Work function, density of states near the Fermi level and mean nearest-neighbour distance across films with (10-11) faces

The table covers 6 films with (10-11) faces. Each row gives the work function, density of states near the Fermi level and mean nearest-neighbour distance as calculated with AM05 in SIESTA 5.4.2.

\begin{tabular}{lrrrrr}
\hline
crystal & crystal structure & film & work function (eV) & DOS within 0.2 eV of the Fermi level (states/eV per atom) & mean nearest-neighbour distance (Å) \\
\hline
Al2Ni7S6(10-11) & – & 12 Å, Al at the surface & 4.994 & 0.52 & 2.23 \\
Ni3S2(10-11) & – & 12 Å, Ni at the surface & 4.304 & 0.50 & 2.21 \\
Ga2Ni7S6(10-11) & – & 12 Å, Ga at the surface & 4.139 & 0.46 & 2.28 \\
Al3Ni2(10-11) & R-3m & 9.5 Å & 4.094 & 0.59 & 2.40 \\
Li3In2(10-11) & R-3m & 11.7 Å & 2.911 & 0.32 & 2.88 \\
Ba2N(10-11) & R-3m & 10.1 Å & 0.205 & 0.31 & 2.63 \\
\hline
\end{tabular}

The extremes of the mean nearest-neighbour distance are Li3In2(10-11) at 2.88 Å and Ni3S2(10-11) at 2.21 Å. There is a tendency for the mean nearest-neighbour distance to be smaller where the work function is larger. Compare Al2Ni7S6(10-11) with Ni3S2(10-11): at 4.994 eV against 4.304 eV, the work function of Al2Ni7S6(10-11) is larger, while its mean nearest-neighbour distance of 2.23 Å is larger than the 2.21 Å of Ni3S2(10-11).